### Calculated minimum direct gap and electron affinity of sheets that contain selenium

This table gives the minimum direct gap and electron affinity of 7 sheets that contain selenium. The values come from r2SCAN+D3(BJ) calculations run in VASP. The structures used here come from an earlier relaxation with PBE+D3(BJ).

| crystal | form | minimum direct gap (eV) | electron affinity (eV) |
|---|---|---|---|
| Bi2Se3 | 3 layers | 0.610 | 5.06 |
| InBiSe3 | 2 layers | 0.738 | 5.17 |
| GeSn3Se8 | single layer | 0.755 | 5.52 |
| As2Se3 | 2 layers | 0.965 | 4.39 |
| GaSe | 2 layers | 1.993 | 3.74 |
| P2Se3 | 2 layers | 2.025 | 3.65 |
| Al2SeS | 2 layers | 2.922 | 4.02 |

In most cases, the crystal with the larger electron affinity has the smaller minimum direct gap. Some pairs break this pattern. GeSn3Se8 and Bi2Se3 form an exception. The electron affinity of GeSn3Se8 is 5.52 eV, against 5.06 eV for Bi2Se3. The minimum direct gap of GeSn3Se8 is 0.755 eV, which is larger than the 0.610 eV of Bi2Se3. Al2SeS has the largest minimum direct gap, with 2.922 eV. Bi2Se3 has the smallest, with 0.610 eV.